The distance to the site's neighbours, change in volume per atom and gap between filled and empty levels in this table rest on calculations with PBE in Quantum ESPRESSO and cover 6 point defects in crystals that contain titanium.

| crystal | crystal structure | defect | mean distance to neighbours (Å) | change in volume (%) | gap between filled and empty levels (eV) |
|---|---|---|---|---|---|
| Ba2ZrTiO6 | P4mm | Cl-doped, cell of 40 atoms | 2.488 | 4.8 | 0.0 |
| HfTiGe2O8 | Cmmm | Sb-doped, cell of 24 atoms | 2.044 | 3.8 | 0.0 |
| Ti2GaCuO6 | R3 | Hg-doped, cell of 40 atoms | 2.336 | 3.5 | 0.0 |
| ZrTi3O8 | C222 | Hf-doped, cell of 36 atoms | 2.075 | 1.9 | 2.5 |
| SrTiO3 | P4mm | Pb-doped, cell of 30 atoms | 2.837 | 1.1 | 2.0 |
| BaTiO3 | R3m | Sn-doped, cell of 35 atoms | 2.075 | 0.8 | 2.7 |

In most pairs of crystals, the one with the larger gap between filled and empty levels has the smaller change in volume per atom. Hf-doped ZrTi3O8 runs against this trend. Its gap between filled and empty levels is larger than that of Pb-doped SrTiO3 (2.5 eV against 2.0 eV), yet its change in volume per atom is larger (1.9 % against 1.1 %).